# Crystals with the rock-salt structure: band gaps

The table below lists the band gaps of 9 crystals with the rock-salt structure, as calculated with TPSS in Quantum ESPRESSO. Prior to these calculations, all structures were relaxed with PBEsol. The mean atomic mass given in the table is not a result of the calculations but follows directly from the formula.

| crystal | band gap (eV) | mean atomic mass (u) |
|---|---|---|
| TiSi | 0.000 | 37.98 |
| MoP | 0.000 | 63.46 |
| RbH | 3.384 | 43.24 |
| LiH | 3.460 | 3.97 |
| KH | 3.896 | 20.05 |
| NaH | 4.218 | 12.00 |
| LiBr | 5.321 | 43.42 |
| CsCl | 5.566 | 84.18 |
| BeO | 8.739 | 12.51 |

The band gap and the mean atomic mass show no discernible correlation here.